Lattice parameter c, formation energy, lattice parameter b and volume per atom of crystals of space group Pmn2_1 that contain platinum

Here the lattice parameter c, formation energy, lattice parameter b and volume per atom of 10 crystals of space group Pmn2_1 that contain platinum are shown. Each value was calculated in SevenNet, with SevenNet-0 as the method.

\begin{tabular}{lrrrr}
\hline
crystal & c (Å) & formation energy (eV/atom) & b (Å) & volume per atom (Å³) \\
\hline
Al2NiPt & 5.1631 & -0.82 & 5.1582 & 14.00 \\
NiPtSi2 & 5.9603 & -0.60 & 5.3566 & 13.79 \\
NiPtSiGe & 5.9726 & -0.51 & 5.5602 & 14.52 \\
Pt2SiGe & 5.9960 & -0.61 & 6.0255 & 16.32 \\
PtIrSi2 & 6.1093 & -0.72 & 5.5395 & 15.00 \\
PdPtSi2 & 6.1168 & -0.62 & 5.6146 & 15.24 \\
PtIrGe2 & 6.1478 & -0.43 & 5.6574 & 16.33 \\
PdPtGe2 & 6.1964 & -0.49 & 5.7321 & 16.70 \\
PtRuSiGe & 6.3253 & -0.57 & 5.6836 & 15.19 \\
Ti2Pt2SiGe & 7.7089 & -0.93 & 6.2987 & 15.50 \\
\hline
\end{tabular}

When the crystals are compared in pairs, the one with the larger lattice parameter c usually also has the larger lattice parameter b. Not all crystals follow the trend, as PtIrGe2 and Pt2SiGe show. The lattice parameter c is larger for PtIrGe2 (6.1478 Å versus 5.9960 Å), but the lattice parameter b of PtIrGe2, 5.6574 Å, is smaller than that of Pt2SiGe, 6.0255 Å. The lattice parameter c ranges from 5.1631 Å for Al2NiPt to 7.7089 Å for Ti2Pt2SiGe.

It should be kept in mind that such calculations cannot tell whether every crystal listed here can actually be made. Some are known only from calculations.